The values in the following table are the ionisation energy, electron affinity and minimum direct gap of 7 films that contain chlorine. I obtained them from HSE06 calculations carried out in Quantum ESPRESSO. Before these calculations I relaxed the crystal structures with a different method, r2SCAN.

```
crystal        crystal structure                    film  ionisation energy (eV)  electron affinity (eV)  minimum direct gap (eV)
CdCl2(001)                  Pnnm                   5.8 Å                     8.2                   4.488                    3.850
BaClF(100)                P4/nmm                   4.4 Å                     8.1                   1.368                    6.810
YH2Cl(11-20)              P6/mmm                  11.4 Å                     5.4                   3.073                    2.280
CaCl2(001)                  Pnnm                   4.1 Å                     8.9                   2.091                    6.850
CsAgCl2(001)                Cmcm                   5.5 Å                     6.4                   2.173                    4.266
Ca3Cl2F4(111)                  –  9 Å, Cl at the surface                     9.6                   2.646                    6.911
LiCl(110)              rock salt                   9.0 Å                     7.5                   1.358                    6.147
```

Of the crystals listed, Ca3Cl2F4(111) has the largest minimum direct gap, 6.911 eV, and YH2Cl(11-20) the smallest, 2.280 eV. Where one crystal has a larger minimum direct gap than another, its ionisation energy is usually higher too. Compare LiCl(110) and CdCl2(001). Although the minimum direct gap of LiCl(110) (6.147 eV) is larger than that of CdCl2(001) (3.850 eV), the ionisation energy of LiCl(110) (7.5 eV) is lower than that of CdCl2(001) (8.2 eV).